## A computational survey of mean nearest-neighbour distance and surface energy in films that contain gallium

The table below summarises the mean nearest-neighbour distance and surface energy of 8 films that contain gallium. All values were obtained from MACE-MPA-0 calculations performed in MACE 0.3.16.

```
crystal,crystal structure,film,mean nearest-neighbour distance (Å),surface energy (J/m²)
MgGaInO4(11-20),R3m,6.8 Å,1.9720,1.05
Al4GaP5(11-20),R3m,3.9 Å,2.3120,0.74
GaAl3As4(11-20),R3m,10.0 Å,2.4518,0.64
Ga2O3(100),Pbcn,11.0 Å,1.9315,1.13
Sc2GaInN4(110),P4/mmm,11.2 Å,2.1595,0.94
Al4GaAs5(100),Imm2,4.1 Å,2.4365,0.61
Ga2In2BiP3(010),Cm,4.1 Å,2.4371,0.37
AlGa2Sb3(100),Imm2,8.8 Å,2.6606,0.46
```

In broad terms, the mean nearest-neighbour distance tends to be smaller where the surface energy is higher. One exception is GaAl3As4(11-20) relative to Al4GaAs5(100). The surface energy is 0.64 J/m² for GaAl3As4(11-20) and 0.61 J/m² for Al4GaAs5(100), but the mean nearest-neighbour distance of GaAl3As4(11-20), 2.4518 Å, is larger than the 2.4365 Å of Al4GaAs5(100). Values of the mean nearest-neighbour distance range from 1.9315 Å for Ga2O3(100) to 2.6606 Å for AlGa2Sb3(100).